The table lists the transverse speed of sound and shear modulus of 17 crystals of space group R3m. All values were calculated with PET-OMat-S in UPET.

```
crystal	transverse speed of sound (km/s)	shear modulus (GPa)
Cu3Pd3Sn2	1.3	17.9
Ti3Mo2C2N3	4.5	133.5
Al2Ga3As2P3	3.4	44.3
HfTi4C2N3	4.8	163.3
Rb4MoSeS3	1.5	6.8
ZnCdSe2	2.0	20.2
ZrTiVC2	3.4	67.0
Co3Ni3Ru	3.3	102.9
HfTaNb2C4	4.0	171.6
TiNi2Cu	2.3	40.2
Al3Ga2As2P3	3.6	44.1
AlCu2Ir	1.8	35.2
Ti2Al3PtRu4	3.4	107.6
GaAlP2	3.9	48.7
Al3Ga4N7	4.9	114.1
Mn2FeCuSb2	2.3	40.0
LaFeAs2O6	2.0	16.4
```

At the top of the range in transverse speed of sound stands Al3Ga4N7, with 4.9 km/s. At the bottom stands Cu3Pd3Sn2, with 1.3 km/s. In most cases, a higher shear modulus goes with a higher transverse speed of sound. Exceptions may occur. Against this tendency, the transverse speed of sound of Co3Ni3Ru (3.3 km/s) is lower than that of Al3Ga2As2P3 (3.6 km/s), although Co3Ni3Ru has a higher shear modulus (102.9 GPa against 44.1 GPa).